Here are 17 crystals that contain calcium. Their transverse speed of sound and volume per atom were calculated with SevenNet-l3i5 in SevenNet.

```
crystal    structure  transverse speed of sound (km/s)  volume per atom (Å³)
Ca2ZrTiO6     P4/mmm                               4.7                 13.09
Ca2MgTeO6      Fm-3m                               4.2                 12.26
Ca2TiNbO6     P4/mmm                               4.2                 12.58
CaTaNO2       P4/mmm                               4.0                 13.08
Ca6SiSnO2      Fm-3m                               3.3                 21.92
Ca4ZrO6         R-3c                               3.2                 14.21
CaHfO2F2         R3m                               3.0                 12.49
Ca2In2O5        C2/c                               3.0                 14.19
SrCaMo2O8        I-4                               2.6                 14.45
CaTaNb2O6       Amm2                               2.5                 12.87
CaZn3O4        P-43m                               2.5                 13.60
CaIrS3          Cmcm                               2.3                 19.01
Na3CaYSe4      P-43m                               1.9                 31.47
Ca3In2        P4/mbm                               1.8                 32.08
Sr3Ca5        I4/mmm                               1.7                 46.94
SrCa2Sb2       P-3m1                               1.7                 36.50
Ca3Ga          Fm-3m                               1.1                 30.01
```

Where the volume per atom is larger, the transverse speed of sound is mostly lower. One exception is Ca6SiSnO2. Its volume per atom is larger than that of CaTaNb2O6 (21.92 Å³ vs 12.87 Å³), but its transverse speed of sound is higher (3.3 km/s vs 2.5 km/s). Ca2ZrTiO6 tops the table in transverse speed of sound with 4.7 km/s, while Ca3Ga sits at the bottom with 1.1 km/s. The volume per atom of CaTaNO2 and CaTaNb2O6 is nearly the same, 13.08 Å³ vs 12.87 Å³, while the transverse speed of sound is 4.0 km/s vs 2.5 km/s. Split the table: the 11 crystals that contain oxygen average 3.4 km/s in transverse speed of sound, the others 1.8 km/s.